The table holds calculated minimum direct gaps. It covers 7 crystals of space group C2/m. The calculations used PBE in GPAW. The crystal structures were relaxed beforehand with a different method, PBEsol. Unlike the other columns, the mean atomic mass follows from the formula.

```
crystal,mean atomic mass (u),minimum direct gap (eV)
NaCo2AgO4,39.1,0.6
Ru3OsP8,61.8,1.0
Ca2TiPtO6,41.9,1.2
Sc4AlInN6,33.8,1.7
Al3InN4,31.5,1.9
VPO5,23.1,2.0
YAl6GaN8,27.0,2.9
```

The minimum direct gap is largest for YAl6GaN8, 2.9 eV, and smallest for NaCo2AgO4, 0.6 eV. The minimum direct gap and the mean atomic mass tend to move in opposite directions. A larger minimum direct gap usually comes with a lower mean atomic mass. Compare Ru3OsP8 and NaCo2AgO4. The minimum direct gap of Ru3OsP8 is larger: 1.0 eV against 0.6 eV. But its mean atomic mass is higher: 61.8 u against 39.1 u. The mean minimum direct gap is 2.2 eV for the 3 crystals that contain nitrogen, and 1.2 eV for the rest.